### The minimum direct gaps of crystals that contain niobium

Using G0W0@PBEsol in VASP, the minimum direct gaps were calculated for 18 crystals that contain niobium, and these values make up the table below. These calculations start from crystal structures which had been relaxed with PBEsol beforehand. The column for mean atomic mass follows from the formula alone and is therefore not a calculated result.

```
crystal           structure  minimum direct gap (eV)  mean atomic mass (u)
K2TaNbO6              Fm-3m                     2.85                  44.8
Ba2ScNbO6             Fm-3m                     4.28                  50.9
KNbO3      cubic perovskite                     3.30                  36.0
NbGaO4                P-4m2                     3.69                  37.8
Ba2NbInO6            P4/mmm                     3.04                  57.8
Ba2YNbO6              Fm-3m                     4.57                  55.2
NaNbSO2              P4/mmm                     1.63                  36.0
NbInO4                 Cmmm                     3.46                  45.3
YNbO4                 P-4m2                     3.36                  41.0
Nb2O5                I4/mmm                     2.30                  38.0
NbSbO4                 Cmmm                     0.86                  46.4
KNbO3                  Amm2                     4.18                  36.0
Nb2O5                  P2/m                     3.65                  38.0
ZrNbNO3                P2_1                     3.77                  41.0
NbFeSb         half-Heusler                     0.89                  90.2
NbVO5                    Pm                     2.79                  32.0
Ba2NbAlO6             Fm-3m                     4.63                  49.1
KNbO3                  P4mm                     3.75                  36.0
```

At 4.63 eV, the minimum direct gap of Ba2NbAlO6 is the largest in the table, whereas NbSbO4 has the smallest minimum direct gap, with 0.86 eV. For these crystals, the minimum direct gap and the mean atomic mass vary without any clear connection to each other.